Crystals of three elements: calculated density, formation energy and mean nearest-neighbour distance

I ran MACE-MPA-0 calculations in MACE 0.3.16 for 10 crystals of three elements, and the table gives the resulting density, formation energy and mean nearest-neighbour distance. The mean atomic mass did not need a calculation and simply followed from the chemical formula.

| crystal | structure | density (g/cm³) | formation energy (eV/atom) | mean nearest-neighbour distance (Å) | mean atomic mass (u) |
|---|---|---|---|---|---|
| TiIn2Ag | P3m1 | 7.591 | 0.0969 | 2.954 | 96.3 |
| RuSnSe4 | Cmmm | 5.789 | -0.0877 | 2.533 | 89.3 |
| LuNi2Ge2 | I4/mmm | 9.201 | -0.6459 | 2.496 | 87.5 |
| Zn3Se2S | R3 | 4.729 | -0.7442 | 2.417 | 64.4 |
| La3YO6 | Pm | 6.279 | -3.5972 | 2.357 | 60.2 |
| InAlN2 | Pmc2_1 | 5.411 | -0.6843 | 1.969 | 42.5 |
| Zn3As2O8 | C2/c | 4.004 | -1.5152 | 1.769 | 36.5 |
| TiGa3O6 | R3 | 5.705 | -2.2241 | 1.960 | 35.3 |
| ZrTiO4 | P2/c | 4.199 | -3.3367 | 1.969 | 33.8 |
| SiC2N4 | Cc | 3.348 | 0.1864 | 1.452 | 15.4 |

There was a general tendency for a higher density to go with a larger mean nearest-neighbour distance. TiGa3O6 and Zn3Se2S did not fit this. The density of TiGa3O6 was higher (5.705 g/cm³ against 4.729 g/cm³), but its mean nearest-neighbour distance was smaller, 1.960 Å against 2.417 Å. LuNi2Ge2 had the highest density in the table (9.201 g/cm³), and SiC2N4 had the lowest density (3.348 g/cm³).